## Computed mean nearest-neighbour distance and density of states near the Fermi level for films with (0001) faces

Each row is one of 14 films with (0001) faces, with its mean nearest-neighbour distance and density of states near the Fermi level as calculated with PBEsol in VASP 6.6.1.

| crystal | crystal structure | film | mean nearest-neighbour distance (Å) | DOS within 0.2 eV of the Fermi level (states/eV per atom) |
|---|---|---|---|---|
| WMo3(0001) | R-3m | 3.6 Å | 2.45 | 1.5 |
| Ru3Re(0001) | P6_3/mmc | 4.3 Å | 2.50 | 1.2 |
| TaSi2(0001) | P6_222 | 8.7 Å | 2.58 | 0.8 |
| Pd(0001) | hcp | 9.1 Å | 2.72 | 2.2 |
| Pb(0001) | – | 15 Å, Pb at the surface | 3.43 | 0.7 |
| Ti(0001) | P6/mmm | 13.0 Å | 2.67 | 1.3 |
| InAg2(0001) | – | 8 Å, Ag at the surface | 2.84 | 0.4 |
| Al2InNi2(0001) | – | 10 Å, In at the surface | 2.45 | 0.4 |
| PtRu2(0001) | – | 13 Å, Pt at the surface | 2.62 | 0.9 |
| Cd(0001) | hcp | 16.9 Å | 2.94 | 0.2 |
| Al(0001) | P6_3/mmc | 16.4 Å | 2.83 | 0.5 |
| Ge2Pb3(0001) | – | 15 Å, Ge at the surface | 3.12 | 0.5 |
| GeSb3(0001) | – | 15 Å, Ge at the surface | 2.85 | 0.5 |
| Sc(0001) | hcp | 12.7 Å | 3.12 | 2.5 |

Knowing the mean nearest-neighbour distance of one of these crystals wouldn't let us guess its density of states near the Fermi level with any confidence.